Computed with PBEsol (unnamed code): longitudinal speed of sound, elastic constant C33, elastic constant C44 and formation energy for 19 crystals of space group P6_3/mmc.

```
crystal,longitudinal speed of sound (km/s),C33 (GPa),C44 (GPa),formation energy (eV/atom)
TiMoN2,9.2,797.69,239.6,-1.1353
SrPdP,4.7,106.02,33.3,-1.0367
Ti3SiC2,9.3,370.15,167.3,-0.9301
Zr2InC,5.9,233.11,80.2,-0.7898
Nb3AlC2,7.7,351.75,162.2,-0.6382
Al3Rh,6.6,313.15,53.0,-0.6380
HfTiSi,5.5,245.26,86.7,-0.6262
MoN,8.6,812.09,241.1,-0.5960
Mg2PtSn,4.3,170.66,37.3,-0.5773
InTlS2,3.6,85.48,25.1,-0.5575
CrB2,10.9,699.46,250.1,-0.4620
MgCuP,5.5,100.14,16.7,-0.4157
Al3Co,7.4,300.10,66.3,-0.4105
Ti2InB,6.0,214.24,68.3,-0.4083
WB2,7.2,714.38,240.2,-0.3819
OsB2,6.8,910.38,226.5,-0.2323
TiRe2,5.1,415.42,63.1,-0.1832
Ti2In,5.4,230.28,50.8,-0.1598
Ti2Zn,5.7,220.62,56.5,-0.1075
```

The longitudinal speed of sound says little about the formation energy here. Ti2Zn tops the table in formation energy with -0.1075 eV/atom, while TiMoN2 sits at the bottom with -1.1353 eV/atom.